**Table of work function and density of states near the Fermi level for films with (110) faces**

For 11 films with (110) faces, the work function and density of states near the Fermi level were calculated with PBE, using VASP 6.6.1. The table collects the results. The structures used here come from an earlier relaxation with LDA.

| crystal | crystal structure | film | work function (eV) | DOS within 0.2 eV of the Fermi level (states/eV per atom) |
|---|---|---|---|---|
| Au(110) | fcc | 22.9 Å | 4.97 | 0.305 |
| HfC(110) | rock salt | 9.7 Å | 3.48 | 0.314 |
| Ni3Sn2Sb2(110) | C2/m | 11.3 Å | 4.32 | 0.357 |
| HfN(110) | rock salt | 9.5 Å | 3.39 | 0.435 |
| AlCo(110) | CsCl type | 7.9 Å | 4.87 | 0.650 |
| MnS(110) | rock salt | 10.1 Å | 4.20 | 0.802 |
| MnCo2Si(110) | Heusler | 3.9 Å | 4.65 | 0.871 |
| AlRu(110) | CsCl type | 10.5 Å | 4.72 | 0.908 |
| MnFe2Ni(110) | P4/mmm | 3.4 Å | 4.53 | 1.277 |
| Ti2Ag(110) | I4/mmm | 12.1 Å | 3.86 | 1.331 |
| TiCu(110) | P4/mmm | 9.3 Å | 3.84 | 1.403 |

In this table, the work function and the density of states near the Fermi level show no clear relation. The largest work function belongs to Au(110) (4.97 eV), the smallest work function to HfN(110) (3.39 eV).